# Calculated volume per atom and formation energy for crystals that contain oxygen

The values in the table were obtained from SevenNet-0 calculations in SevenNet and cover the volume per atom and formation energy of 13 crystals that contain oxygen.

```
crystal,structure,volume per atom (Å³),formation energy (eV/atom)
Sr2ZrTiO6,P4mm,13.714,-3.1862
Ba2SrTi3O9,Amm2,13.158,-3.1506
KScO2,R-3m,14.037,-2.7997
SrNbO3,Pnma,13.573,-2.7954
YAl2GaO6,Pm,11.716,-2.7410
Li2TaNbO6,C2,12.469,-2.5710
ScAlGa2O6,P1,11.165,-2.5499
YBiO3,P-3m1,14.812,-2.3456
SiGeO4,Fmmm,19.680,-2.1872
Li2NbBiO6,R32,11.847,-1.8410
NbCu2SbO6,R-3,11.582,-1.4170
Rb2CuAuO4,Amm2,21.438,-0.9140
K5AuCO,R3m,36.056,-0.0210
```

In this set, the volume per atom was largest for K5AuCO, with 36.056 Å³, and smallest for ScAlGa2O6, with 11.165 Å³. Comparing the volume per atom with the formation energy gave no clear pattern for the crystals in the table. With a volume per atom of 11.716 Å³ for YAl2GaO6 and 11.582 Å³ for NbCu2SbO6, the two crystals were close in volume per atom, yet their formation energy came out clearly apart, at -2.7410 eV/atom and -1.4170 eV/atom.